### Table of density and mean nearest-neighbour distance for crystals that contain arsenic

The following 14 crystals that contain arsenic were calculated with CHGNet 0.3.0 in the chgnet package, and the table gives their density and mean nearest-neighbour distance. Unlike the other columns, the mean atomic mass is obtained from the formula and not computed.

<table>
<tr><th>crystal</th><th>density (g/cm³)</th><th>mean nearest-neighbour distance (Å)</th><th>mean atomic mass (u)</th></tr>
<tr><td>Ta2AsP (Imm2)</td><td>11.5</td><td>2.5611</td><td>116.95</td></tr>
<tr><td>TaNb3AsP3 (Cm)</td><td>7.9</td><td>2.5523</td><td>78.44</td></tr>
<tr><td>CoNiAs2 (Pnnm)</td><td>7.8</td><td>2.3881</td><td>66.87</td></tr>
<tr><td>SrAgAs (P6_3/mmc)</td><td>5.9</td><td>2.8800</td><td>90.14</td></tr>
<tr><td>BaIn2As2 (P6_3/mmc)</td><td>5.4</td><td>2.9043</td><td>103.36</td></tr>
<tr><td>Ga3As2N (I-4m2)</td><td>5.4</td><td>2.2712</td><td>62.17</td></tr>
<tr><td>AlIn3As3N (P3m1)</td><td>5.2</td><td>2.4021</td><td>76.28</td></tr>
<tr><td>AlIn3As3P (P3m1)</td><td>4.8</td><td>2.5670</td><td>78.40</td></tr>
<tr><td>Ga3AlAs4 (Pmm2)</td><td>4.7</td><td>2.4822</td><td>66.98</td></tr>
<tr><td>AlGa2As3 (I-4m2)</td><td>4.6</td><td>2.4864</td><td>65.20</td></tr>
<tr><td>Al3InAs4 (Amm2)</td><td>4.1</td><td>2.5042</td><td>61.93</td></tr>
<tr><td>Al3InAs2P2 (Pmm2)</td><td>3.6</td><td>2.4439</td><td>50.94</td></tr>
<tr><td>Al2Ga2AsP3 (Amm2)</td><td>3.5</td><td>2.3894</td><td>45.16</td></tr>
<tr><td>Al6AsP5 (P3m1)</td><td>2.5</td><td>2.3889</td><td>32.64</td></tr>
</table>

- A higher density mostly goes with a higher mean atomic mass in this set.
- A counterexample is CoNiAs2 against AlIn3As3P: its density is higher (7.8 g/cm³ against 4.8 g/cm³), but its mean atomic mass of 66.87 u is lower than the 78.40 u of AlIn3As3P.
- Density is mean atomic mass over volume per atom. The mean atomic mass of AlIn3As3P is higher than that of CoNiAs2, but the volume per atom is larger, 27.0 Å³ against 14.2 Å³, and this makes AlIn3As3P the less dense crystal.
- Splitting the table by whether the crystals contain aluminium gives mean densities of 4.1 g/cm³ for those 8 crystals and 7.3 g/cm³ for the others.